### Computed mean nearest-neighbour distance and elastic constant C12 for crystals of two elements

The values in the table below are the mean nearest-neighbour distance and elastic constant C12 of 8 crystals of two elements, calculated with vdW-DF3-opt2 using Quantum ESPRESSO.

| crystal | structure | mean nearest-neighbour distance (Å) | C12 (GPa) |
|---|---|---|---|
| CuO | rock salt | 2.103 | 181.0 |
| ZnO | rock salt | 2.146 | 147.0 |
| ZrN | rock salt | 2.288 | 109.5 |
| Zr3C2 | P-3m1 | 2.279 | 96.8 |
| MgB2 | P6/mmm | 2.011 | 60.1 |
| CdSe | zinc blende | 2.661 | 43.4 |
| HgSe | zinc blende | 2.688 | 42.9 |
| Si5Sn | I-4m2 | 2.415 | 28.4 |

The elastic constant C12 ranges from 28.4 GPa for Si5Sn up to 181.0 GPa for CuO. The mean nearest-neighbour distance and the elastic constant C12 broadly run against each other here, so that a larger mean nearest-neighbour distance usually comes with a lower elastic constant C12. Not every pair fits, though. ZnO has a mean nearest-neighbour distance of 2.146 Å and MgB2 one of 2.011 Å, so ZnO is the one with the larger mean nearest-neighbour distance, and still its elastic constant C12 of 147.0 GPa is higher than the 60.1 GPa of MgB2.